Longitudinal speed of sound, Poisson's ratio, volume per atom and Debye temperature across a set of crystals that contain copper

Using UPET with PET-OMat-S, the longitudinal speed of sound, Poisson's ratio, volume per atom and Debye temperature were calculated for 12 crystals that contain copper, and the results are collected in the table below.

```
crystal            longitudinal speed of sound (km/s)  Poisson's ratio  volume per atom (Å³)  elastic Debye temperature (K)
GaCuAg5Sn (Amm2)                                3.196           0.4123                  17.8                         159.77
MnAl5Co2CuPt (Pm)                               5.357           0.3153                  12.8                         395.98
VCu8 (I4/mmm)                                   4.795           0.3583                  12.2                         328.38
Cu8Ru (I4/mmm)                                  4.870           0.3552                  12.1                         336.32
AlCoCu2 (R3m)                                   5.298           0.3339                  12.3                         383.33
Al6Ni2CuPt (P3m1)                               6.122           0.2550                  14.8                         473.18
CuPdSn (I4/mmm)                                 4.007           0.3495                  17.1                         250.21
CrCu5 (Cmmm)                                    4.818           0.3297                  12.3                         351.25
CuAgPdSn (P2_1)                                 3.818           0.3763                  16.7                         223.40
RbKCu2F6 (Fm-3m)                                5.083           0.3056                  13.9                         372.59
CuAg5Sn2 (Pmm2)                                 3.107           0.4223                  18.7                         145.14
CoNi2Cu (C2/m)                                  5.715           0.3078                  11.0                         450.40
```

The Debye temperature and the Poisson's ratio tend to move in opposite directions, so a higher Debye temperature usually comes with a lower Poisson's ratio. An exception is MnAl5Co2CuPt: its Debye temperature is higher than that of RbKCu2F6 (395.98 K against 372.59 K), yet its Poisson's ratio is higher (0.3153 against 0.3056). If the table is split, the 3 crystals that contain silver give a mean Poisson's ratio of 0.4036, and the remaining crystals give 0.3234.

Calculations of this kind say nothing about whether all of these crystals can be made, and a few of them are known only on paper.